### Films with (10-10) faces that contain oxygen: ionisation energy, electron affinity and band gap

The table below gives the ionisation energy, electron affinity and band gap of 15 films with (10-10) faces that contain oxygen. All values come from PBEsol calculations carried out in VASP 6.6.1.

| crystal | crystal structure | film | ionisation energy (eV) | electron affinity (eV) | band gap (eV) |
|---|---|---|---|---|---|
| LaYO3(10-10) | R32 | 6.9 Å | 4.434 | 1.61 | 2.8 |
| ScGaO3(10-10) | P6_3/mmc | 11.4 Å | 4.915 | 3.54 | 1.4 |
| AlGaCu2O4(10-10) | P-3m1 | 5.0 Å | 5.023 | 3.99 | 1.0 |
| GaInCu2O4(10-10) | P-3m1 | 8.2 Å | 5.083 | 4.69 | 0.4 |
| ScAuO2(10-10) | P6_3/mmc | 8.4 Å | 5.090 | 3.18 | 1.9 |
| LaScO3(10-10) | P6_3/mmc | 12.9 Å | 5.338 | 2.42 | 2.9 |
| CuScO2(10-10) | R-3m | 5.5 Å | 5.362 | 4.47 | 0.9 |
| Zn2TeO(10-10) | – | 7 Å, O at the surface | 5.413 | 4.35 | 1.1 |
| Zn3Se2O(10-10) | – | 10 Å, O at the surface | 5.444 | 4.48 | 1.0 |
| ZnO(10-10) | wurtzite | 11.2 Å | 5.854 | 5.00 | 0.9 |
| AlInO3(10-10) | P6_3/mmc | 5.6 Å | 6.066 | 4.53 | 1.5 |
| MgZn5O6(10-10) | P31m | 4.9 Å | 6.193 | 4.28 | 1.9 |
| ScGa2InO6(10-10) | P-3m1 | 5.7 Å | 6.719 | 4.60 | 2.1 |
| SnO2(10-10) | P3_121 | 7.6 Å | 6.955 | 5.60 | 1.4 |
| WTeO6(10-10) | R-3 | 5.9 Å | 8.558 | 6.63 | 1.9 |

The electron affinity spans a range from 1.61 eV for LaYO3(10-10) to 6.63 eV for WTeO6(10-10). As a rule, though not without exception, the crystals with the larger electron affinity also show the higher ionisation energy. One exception concerns GaInCu2O4(10-10) and MgZn5O6(10-10): GaInCu2O4(10-10) has the larger electron affinity, 4.69 eV compared with 4.28 eV, but its ionisation energy, 5.083 eV, is lower than the 6.193 eV of MgZn5O6(10-10). A comparison of AlGaCu2O4(10-10) with LaScO3(10-10) gives one more exception. The electron affinity is larger for AlGaCu2O4(10-10) (3.99 eV) than for LaScO3(10-10) (2.42 eV), but the ionisation energy is lower for AlGaCu2O4(10-10) (5.023 eV) than for LaScO3(10-10) (5.338 eV).